For 8 crystals of space group P-4m2 that contain nitrogen I calculated the volume per atom and density with PET-OMat-S, using UPET, and the following table sets out the results. The mean atomic mass in the table is not a result of the calculations. It follows directly from the formula.

| crystal | mean atomic mass (u) | volume per atom (Å³) | density (g/cm³) |
|---|---|---|---|
| In2AsN | 79.6 | 22.1 | 6.0 |
| Cu2NF | 40.0 | 11.9 | 5.6 |
| Ga2AsN | 57.1 | 17.1 | 5.5 |
| AlGa2AsN4 | 37.2 | 12.5 | 5.0 |
| CsLiSnN2 | 57.3 | 19.8 | 4.8 |
| B2AsN | 27.6 | 9.7 | 4.7 |
| RbMnCuN2 | 46.4 | 16.6 | 4.6 |
| Al2AsN | 35.7 | 16.0 | 3.7 |

Broadly, I see volume per atom and mean atomic mass rising and falling together here, in the sense that a larger volume per atom tends to come with a higher mean atomic mass. Compare Al2AsN and Cu2NF. The volume per atom is 16.0 Å³ for Al2AsN and 11.9 Å³ for Cu2NF, the mean atomic mass 35.7 u and 40.0 u. Here the crystal with the larger volume per atom has the lower mean atomic mass, contrary to the trend. I find the largest volume per atom for In2AsN, at 22.1 Å³, and the smallest for B2AsN, at 9.7 Å³.